For this exercise we computed the density and minimum optical phonon frequency of 11 crystals that contain silicon with MACE-MPA-0+D3(BJ), using MACE 0.3.16, and collected the results in the following table.

| crystal | density (g/cm³) | min. optical phonon at Γ (cm⁻¹) |
|---|---|---|
| Zr2Hf4SiGeO16 (P-4m2) | 7.019 | -71 |
| SiSn4Se10 (P-3m1) | 5.771 | 11 |
| SiPbAsP (R3m) | 5.373 | 12 |
| La2Si2O7 (Fd-3m) | 5.976 | 54 |
| ZnIn6SiN8 (Pm) | 6.347 | 61 |
| Hf3Si3N8 (C2) | 7.524 | 78 |
| SiGe4SnN8 (Pm) | 5.099 | 80 |
| Zn4SiGeO8 (I-4) | 4.850 | 88 |
| SiGeN2 (P3m1) | 4.137 | 126 |
| Si3N4 (P6_3/m) | 3.197 | 173 |
| SiO2 (rutile) | 4.165 | 229 |

- As a rule, though not without exceptions, the crystals whose minimum optical phonon frequency is higher are those whose density is lower.
- Contrary to this tendency, Hf3Si3N8 has a higher minimum optical phonon frequency than SiSn4Se10 (78 cm⁻¹ against 11 cm⁻¹), while its density is higher (7.524 g/cm³ against 5.771 g/cm³).
- Likewise, the density of ZnIn6SiN8, 6.347 g/cm³, is higher than that of SiPbAsP, 5.373 g/cm³, even though the minimum optical phonon frequency of ZnIn6SiN8 is higher (61 cm⁻¹ versus 12 cm⁻¹).

A negative number in this table of phonon frequencies does not describe a real vibration with a minus sign but an imaginary frequency, and its presence means the structure would not stay in this form. Calculations of this kind do not show whether all of these crystals can actually be made, and some of them exist only on paper.